**Calculated band gaps of crystals of space group R-3**

The unnamed code was used with HSEsol to calculate the band gaps of 11 crystals of space group R-3. The table gives the results. All structures had first been relaxed with PBEsol. The mean atomic mass is not a calculated result. It follows from the formula.

```
crystal    band gap (eV)  mean atomic mass (u)
Al2O3              7.689                 20.39
ScGaO3             5.725                 32.54
CaTiO3             5.386                 27.19
MgTiO3             5.270                 24.03
ScGa3O6            5.155                 35.01
TiZnO3             4.729                 32.25
CdTiO3             4.604                 41.65
Ga2O3              4.438                 37.49
Ba2TaBiO6          3.519                 76.06
WTeO6              3.206                 50.93
In2O3              2.635                 55.53
```

For Al2O3, the band gap is 7.689 eV. No other crystal here reaches that. At the other end stands In2O3, with 2.635 eV. Crystals with a higher mean atomic mass mostly have a smaller band gap. ScGaO3 and MgTiO3 break the tendency. With 32.54 u, the mean atomic mass of ScGaO3 is higher than the 24.03 u of MgTiO3. Its band gap, 5.725 eV, is larger than the 5.270 eV of MgTiO3. Going down a group changes one element in Al2O3 7.689 eV, Ga2O3 4.438 eV, In2O3 2.635 eV. The band gap decreases at each step.